The mean nearest-neighbour distance, density of states near the Fermi level, work function and surface energy of films that contain hafnium

For 7 films that contain hafnium, the table gives the mean nearest-neighbour distance, density of states near the Fermi level, work function and surface energy. The values come from calculations with PBEsol, carried out in the unnamed code.

```
crystal           crystal structure    film  mean nearest-neighbour distance (Å)  DOS within 0.2 eV of the Fermi level (states/eV per atom)  work function (eV)  surface energy (J/m²)
Hf2NbVN4(010)                    Cm   7.8 Å                                2.053                                                      0.474                3.67                  2.764
HfTiNbN3(11-20)                P3m1   7.7 Å                                2.057                                                      0.501                3.40                  2.798
Hf2TiN3(100)                 P2_1/m  16.2 Å                                2.125                                                      0.414                4.00                  2.888
Hf2Ti2C3N(11-20)               R-3m   4.7 Å                                2.137                                                      0.428                3.78                  3.669
HfN(10-10)                NiAs type  10.8 Å                                2.211                                                      0.377                3.80                  2.408
HfCu2P2(11-20)                P-3m1   9.4 Å                                2.328                                                      0.191                4.45                  1.393
Hf2Ta3(001)                    C2/m  11.6 Å                                2.762                                                      1.337                3.46                  2.297
```

Where the density of states near the Fermi level is higher, the work function is usually smaller. One exception is Hf2TiN3(100). Its density of states near the Fermi level of 0.414 states/eV per atom exceeds the 0.377 states/eV per atom of HfN(10-10), but its work function (4.00 eV) is larger than that of HfN(10-10) (3.80 eV). The work function is largest for HfCu2P2(11-20) (4.45 eV). It is smallest for HfTiNbN3(11-20) (3.40 eV).